The values below are calculated with r2SCAN+rVV10 in the unnamed plane-wave code and cover the volume per atom and density of 6 crystals of three elements.

| crystal | volume per atom (Å³) | density (g/cm³) |
|---|---|---|
| KScS2 (P4/nmm) | 23.0 | 2.671 |
| RbCdI3 (cubic perovskite) | 41.0 | 4.687 |
| ZrSnI6 (R-3) | 39.5 | 5.106 |
| BeCu2O2 (I4/mmm) | 10.5 | 5.301 |
| BaTiO3 (P1) | 12.8 | 6.032 |
| ScTlH6 (Pm-3) | 8.1 | 6.517 |

In most cases, the crystal with the larger volume per atom has the lower density. Compared with KScS2, RbCdI3 has a larger volume per atom (41.0 Å³ against 23.0 Å³) but a higher density (4.687 g/cm³ against 2.671 g/cm³), contrary to the trend. Density is the mean atomic mass over the volume per atom. For RbCdI3, the mean atomic mass of 115.72 u, against 37.04 u for KScS2, outweighs the larger volume per atom, so RbCdI3 is the denser crystal. With 6.517 g/cm³, ScTlH6 tops the table in density, and KScS2 comes last with 2.671 g/cm³.